Below are calculated values of the volume per atom and density of states near the Fermi level for 13 crystals of space group P3m1. The method is r2SCAN, and the program is VASP 6.6.1.

\begin{tabular}{lrr}
\hline
crystal & volume per atom (Å³) & DOS within 0.2 eV of the Fermi level (states/eV per atom) \\
\hline
TaWN2 & 12.459 & 0.733 \\
CoNi3SiGe & 10.977 & 0.563 \\
Zr2Si3Sn2C3 & 16.544 & 0.497 \\
NbWMo & 16.420 & 0.463 \\
TiW3N4 & 11.829 & 0.462 \\
AlPbP & 25.808 & 0.432 \\
TiNbWC3 & 10.589 & 0.361 \\
HfNb3Al2C2 & 14.947 & 0.349 \\
Ti2WSiC4 & 12.365 & 0.302 \\
HfTaNbC3 & 11.572 & 0.257 \\
Zn2CdCuO4 & 12.783 & 0.192 \\
Al3NiAg & 15.380 & 0.186 \\
MgGeAs2 & 25.195 & 0.166 \\
\hline
\end{tabular}

Of all crystals in the table, AlPbP has the largest volume per atom, at 25.808 Å³. The smallest volume per atom belongs to TiNbWC3, at 10.589 Å³. The data give no clear trend between the volume per atom and the density of states near the Fermi level. The volume per atom is almost equal for TaWN2 (12.459 Å³) and Ti2WSiC4 (12.365 Å³). The density of states near the Fermi level, however, is 0.733 states/eV per atom for TaWN2 and 0.302 states/eV per atom for Ti2WSiC4.